Computed values of density of states near the Fermi level and Fermi velocity for crystals of three elements

The table below lists the density of states near the Fermi level and Fermi velocity of 11 crystals of three elements, as calculated with LDA in SIESTA 5.4.2. The geometries were taken from an earlier relaxation carried out with PBE. The mean atomic mass is included for reference. It is fixed by the formula and does not come from the calculations.

| crystal | structure | DOS within 0.2 eV of the Fermi level (states/eV per atom) | mean Fermi velocity (×10⁵ m/s) | mean atomic mass (u) |
|---|---|---|---|---|
| AlNiCu | Imm2 | 0.480 | 6.20 | 49.74 |
| NiAg2Sn | Heusler | 0.563 | 5.64 | 98.29 |
| TaVC2 | P4/mmm | 0.507 | 5.17 | 63.98 |
| MnZn2Cu | P4/mmm | 0.507 | 5.11 | 62.31 |
| InBSb2 | R3m | 0.196 | 4.73 | 92.29 |
| NiPtRu2 | Cmmm | 1.611 | 3.33 | 113.98 |
| CoCuPt2 | Pmmm | 0.974 | 3.19 | 128.16 |
| NiPtRu2 | P3m1 | 1.363 | 3.03 | 113.98 |
| NbAl2Ni | I-4m2 | 0.870 | 2.98 | 51.39 |
| NiCuRu | P3m1 | 1.200 | 2.95 | 74.44 |
| Ti2AlCo | P4/mmm | 1.275 | 1.73 | 45.41 |

The highest density of states near the Fermi level in the table is found for NiPtRu2 (Cmmm), at 1.611 states/eV per atom, and the lowest density of states near the Fermi level for InBSb2, at 0.196 states/eV per atom. The Fermi velocity and the density of states near the Fermi level are seen to move in opposite directions in most cases, so that crystals with a higher Fermi velocity tend to show a lower density of states near the Fermi level. The trend does not hold for NiAg2Sn and InBSb2: although NiAg2Sn has the higher Fermi velocity of the two (5.64 ×10⁵ m/s against 4.73 ×10⁵ m/s), its density of states near the Fermi level of 0.563 states/eV per atom is higher than the 0.196 states/eV per atom of InBSb2. For the 3 crystals that contain ruthenium, the density of states near the Fermi level averages 1.391 states/eV per atom. The remaining crystals average 0.671 states/eV per atom.